**Volume per atom and band gap of crystals of space group P3m1**

For 14 crystals of space group P3m1 I computed the volume per atom and band gap with revPBE+D3(BJ). The calculations were carried out in GPAW, and the table summarizes the results.

| crystal | volume per atom (Å³) | band gap (eV) |
|---|---|---|
| Ga2SbN | 18.965 | 0.000 |
| InB3N4 | 7.834 | 0.000 |
| Ga4SeS3 | 21.910 | 1.355 |
| In4SeS3 | 26.392 | 0.752 |
| Al2GaAs3 | 22.588 | 1.326 |
| AlGaBiSb | 29.928 | 0.000 |
| Al3InN4 | 11.610 | 1.392 |
| AlGaBi2 | 31.531 | 0.000 |
| Ga2AsN | 16.933 | 0.000 |
| Al4SeS3 | 21.540 | 1.170 |
| GaAlSb2 | 28.448 | 0.360 |
| Al2GaP3 | 20.109 | 1.587 |
| Al2GaSb3 | 28.477 | 0.744 |
| Ga2PN | 15.898 | 0.000 |

- The series Al2GaP3 1.587 eV, Al2GaAs3 1.326 eV, Al2GaSb3 0.744 eV differs only in one element, taken down a group, and the band gap falls monotonically along it.
- Knowing the band gap of a crystal here gives no clear indication of its volume per atom.
- The 3 crystals that contain sulfur have a mean band gap of 1.092 eV, compared with 0.492 eV for the remaining ones.

The band gaps reported here were obtained with revPBE+D3(BJ), which usually underestimates band gaps compared with experiment.